**Table of minimum direct gap and mean nearest-neighbour distance for crystals of space group I-4**

Calculations with LDA in CP2K gave the minimum direct gap and mean nearest-neighbour distance of 12 crystals of space group I-4 shown in the table. The mean atomic mass is not a calculated result. It follows from the chemical formula.

\begin{tabular}{lrrr}
\hline
crystal & minimum direct gap (eV) & mean nearest-neighbour distance (Å) & mean atomic mass (u) \\
\hline
MgAlGaSe4 & 2.1 & 2.417 & 62.41 \\
ZnAl2Se4 & 2.2 & 2.395 & 62.18 \\
In2HgTe4 & 0.5 & 2.795 & 134.38 \\
AlGaCu2S4 & 1.3 & 2.254 & 44.00 \\
MgCdSn2P4 & 1.0 & 2.498 & 62.25 \\
Si2Ge4SnPb & 0.4 & 2.441 & 84.07 \\
ZnGa2Te4 & 1.1 & 2.619 & 102.18 \\
AlNO4 & 6.7 & 1.430 & 17.50 \\
ZnAg2SnS4 & 0.4 & 2.360 & 66.01 \\
GaNO4 & 5.0 & 1.449 & 24.62 \\
Al2HgS4 & 2.2 & 2.284 & 54.68 \\
ZnIn2Se4 & 0.8 & 2.484 & 87.27 \\
\hline
\end{tabular}

For the 3 entries that contain tin, the mean minimum direct gap is 0.6 eV. It is 2.4 eV for all other entries. A higher mean atomic mass mostly goes with a smaller minimum direct gap. One exception: mean atomic mass is 102.18 u for ZnGa2Te4 and 66.01 u for ZnAg2SnS4, while minimum direct gap is 1.1 eV for ZnGa2Te4 and 0.4 eV for ZnAg2SnS4, so the minimum direct gap of ZnGa2Te4 is larger despite its higher mean atomic mass.